For 12 crystals that contain germanium, formation energies were calculated with PBEsol in SIESTA and are given in the table. Mean atomic masses were taken from the formulas and were not a result of the calculations.

```
crystal	structure	mean atomic mass (u)	formation energy (eV/atom)
LaRh2Ge2	I4/mmm	98.00	-0.8990
BaIn2SiGe	I4mm	93.54	-0.3196
Cu2GeTe2S	P3m1	81.16	-0.0103
BaAlGe	I4_1md	78.98	-0.5110
Mn2NiPd3Ge3	Amm2	78.41	-0.2798
GeSn6C5	R3	70.41	0.8247
Si5GeSn2	Cm	56.31	0.1164
Si3Ge5	P3m1	55.93	0.0269
SiGePbN4	I2_12_12_1	51.99	-0.1308
Cu2GeS3	Cm	49.32	-0.3128
Zn2GeO4	I-42d	38.20	-1.6603
ZnGeO3	Cm	37.20	-1.4767
```

At the top of the range in formation energy stood GeSn6C5 with 0.8247 eV/atom, and at the bottom Zn2GeO4 with -1.6603 eV/atom. Sorting by mean atomic mass gave no clear order in formation energy.

These results say nothing about whether each crystal can be made. Some of them exist only on paper.